**Crystals that contain nitrogen: calculated formation energy, effective electron mass and band gap**

Here we look at 7 crystals that contain nitrogen. Their formation energy, effective electron mass and band gap, given in the table, come from calculations with PBE+D3(BJ) carried out in CP2K. The mean atomic mass is simply obtained from the formula of each crystal, not from the calculations.

```
crystal	structure	formation energy (eV/atom)	electron mass (mₑ)	band gap (eV)	mean atomic mass (u)
GaB5Sb3N3	C2	0.204	0.5	0.47	44.26
InB5Sb3N3	C2	0.237	0.5	0.48	48.01
Zn4SiGeSn2N8	P1	-0.285	0.2	1.31	44.48
Na2LiN3O6	Imm2	-0.911	4.5	2.22	15.91
Si2Ge3SnN8	Pm	-0.291	0.3	2.23	36.06
Na3PN2O6	Imm2	-1.198	2.4	2.38	18.66
Si3Ge2SnN8	Pm	-0.496	0.4	2.63	32.88
```

The band gap ranges from 0.47 eV for GaB5Sb3N3 up to 2.63 eV for Si3Ge2SnN8. Broadly speaking, the crystals with a higher formation energy are those with a smaller band gap, though the link is a tendency rather than a rule. InB5Sb3N3 and GaB5Sb3N3 go against this tendency. InB5Sb3N3 has the higher formation energy (0.237 eV/atom against 0.204 eV/atom), yet its band gap is larger: 0.48 eV against 0.47 eV. It is usual for band gaps calculated with PBE+D3(BJ) to fall below the measured values.